## Computed densities of states near the Fermi level for crystals of space group Fm-3m

The table below lists the densities of states near the Fermi level of 7 crystals of space group Fm-3m, as calculated with rev-vdW-DF2 in VASP 6.6.1. All calculations start from structures that had previously been relaxed with PBEsol. The column for mean atomic mass requires no calculation, since it is determined by the formula. These calculations leave open whether all of the crystals can actually be made, and some of them have so far existed only on paper.

| crystal | mean atomic mass (u) | DOS within 0.2 eV of the Fermi level (states/eV per atom) |
|---|---|---|
| Cs2TlWF6 | 77 | 1.62 |
| Rb2TlWF6 | 67 | 1.59 |
| Fe3Sn | 72 | 0.88 |
| Cs2AgPdF6 | 59 | 0.39 |
| Rb2AgPdF6 | 50 | 0.38 |
| K2AgPdF6 | 41 | 0.37 |
| Na2AgPdF6 | 37 | 0.36 |

The density of states near the Fermi level ranges from 0.36 states/eV per atom for Na2AgPdF6 to 1.62 states/eV per atom for Cs2TlWF6. Crystals with a higher density of states near the Fermi level tend to have a higher mean atomic mass as well, although the relation is not strict. This does not hold for Rb2TlWF6 and Fe3Sn. The density of states near the Fermi level is 1.59 states/eV per atom for Rb2TlWF6 and 0.88 states/eV per atom for Fe3Sn, while the mean atomic mass is 67 u and 72 u, so the mean atomic mass of Rb2TlWF6 is lower.